## Calculated maximum gap near the Fermi level and maximum atomic spin moment of point defects in crystals that contain oxygen

Calculated maximum gap near the Fermi level and maximum atomic spin moment are given for 16 point defects in crystals that contain oxygen. The calculations used PBE and were run in GPAW 26.7.0. The input structures were relaxed with PBEsol prior to this work.

```
crystal    crystal structure                                      defect  max. gap near the Fermi level (eV)  max. spin moment of an atom (μB)
SiCO4                 C222_1                   B-doped, cell of 24 atoms                                 6.5                             0.100
LaYO3                   P3m1                                      25% Ca                                 4.2                             0.084
ZnCO3                   R-3c                Zn vacancy, cell of 39 atoms                                 3.9                             0.074
MgH4C4O4                  C2            H interstitial, cell of 27 atoms                                 3.7                             0.234
Li3PO4                 P-43n                  Hg-doped, cell of 32 atoms                                 3.3                             0.336
Li2TaNbO6                 R3  Li vacancy (site 2 of 2), cell of 39 atoms                                 3.3                             0.079
HfTiO4                    Cm                                      25% Nb                                 3.2                             0.299
La3YO6                    Cm                                     8.33% N                                 3.1                             0.238
NaHO                  P2_1/m                 H vacancy, cell of 23 atoms                                 2.8                             0.458
TiSi2O6                 C222                                     16.7% N                                 2.5                             0.279
SiO2                  C222_1                                    12.5% As                                 2.3                             0.329
ScGaO3                  C2/m                                     16.7% N                                 2.1                             0.283
TiSiO4                    P2                  Sb-doped, cell of 36 atoms                                 1.9                             0.190
GeO2                  P3_121                   N-doped, cell of 27 atoms                                 1.7                             0.306
MgPbO3                   R3c                                      25% Ag                                 0.8                             0.452
MgZn2O3                 P3m1                  Cu-doped, cell of 36 atoms                                 0.6                             0.574
```

B-doped SiCO4 has the largest maximum gap near the Fermi level in this set (6.5 eV). The smallest value is that of Cu-doped MgZn2O3 (0.6 eV). There is a tendency for the maximum gap near the Fermi level to be smaller in crystals whose maximum atomic spin moment is larger, with some exceptions.

Hg-doped Li3PO4 and Sb-doped TiSiO4 do not follow this tendency. Hg-doped Li3PO4 has the larger maximum atomic spin moment (0.336 μB against 0.190 μB), but its maximum gap near the Fermi level (3.3 eV) is larger than that of Sb-doped TiSiO4 (1.9 eV). A mean maximum gap near the Fermi level of 4.7 eV is found for the 3 crystals that contain carbon, and one of 2.4 eV for the rest.